## Point defects in crystals that contain nitrogen: distance to the site's neighbours and change in volume per atom

The following table gives distance to the site's neighbours and change in volume per atom for each of 10 point defects in crystals that contain nitrogen, as calculated at the PET-OMat-S level in UPET 0.3.1.

| crystal | crystal structure | defect | mean distance to neighbours (Å) | change in volume (%) |
|---|---|---|---|---|
| AlGa2N3 | P3m1 | 4.17% C | 1.935 | 0.67 |
| B2AsN | P-4m2 | S-doped, cell of 32 atoms | 1.946 | −1.19 |
| Ni2Cu2N | P4/mmm | 8.33% Al | 1.977 | 0.41 |
| Si3N4 | P31c | In-doped, cell of 28 atoms | 2.045 | 5.13 |
| HfTi3C2N2 | Pm | Zr-doped, cell of 32 atoms | 2.224 | 1.89 |
| AlBSbN | R3m | 14.3% Zn | 2.228 | 0.47 |
| HfTiCN | P4/mmm | Nb-doped, cell of 32 atoms | 2.269 | 0.62 |
| Al2PN | R3m | 25% S | 2.338 | −0.56 |
| Sc3In2N5 | C2/m | 25% Cd | 2.404 | 0.62 |
| ZrTi3N4 | C2/m | 8.33% Pb | 2.405 | 4.53 |

The change in volume per atom does not follow the distance to the site's neighbours in any evident way for this set of crystals. Although Sc3In2N5 with 25% Cd and ZrTi3N4 with 8.33% Pb are very close in distance to the site's neighbours, at 2.404 Å and 2.405 Å, their values of the change in volume per atom, 0.62 % and 4.53 %, are clearly apart. The largest change in volume per atom in the table belongs to In-doped Si3N4, at 5.13 %, and the smallest to S-doped B2AsN, at −1.19 %.